## Crystals that contain gold: formation energy and density

Calculations with PBEsol in VASP gave the formation energy and density of the 10 crystals that contain gold listed here.

```
crystal,structure,formation energy (eV/atom),density (g/cm³)
FeAu3,Cu3Au type,0.21,16.80
Cu4Ag2AuSn,P3m1,0.17,10.65
InAu3Ge4,P-3m1,0.06,10.04
Li3Au,P4/mmm,0.02,4.80
InCu3Au3Sn5,P3m1,-0.14,10.17
AuSn2,fluorite,-0.15,9.69
In3Au8Pd4Bi,I4/mmm,-0.22,15.14
Li2Ag3Au3,P-6m2,-0.26,12.14
RbIn6Au4,P-6m2,-0.28,10.24
Hf4Al6AgAu,C2/m,-0.47,9.58
```

The formation energy showed no clear dependence on density across the table. A similar density did not mean a similar formation energy: AuSn2 and Hf4Al6AgAu had 9.69 g/cm³ and 9.58 g/cm³, yet −0.15 eV/atom and −0.47 eV/atom.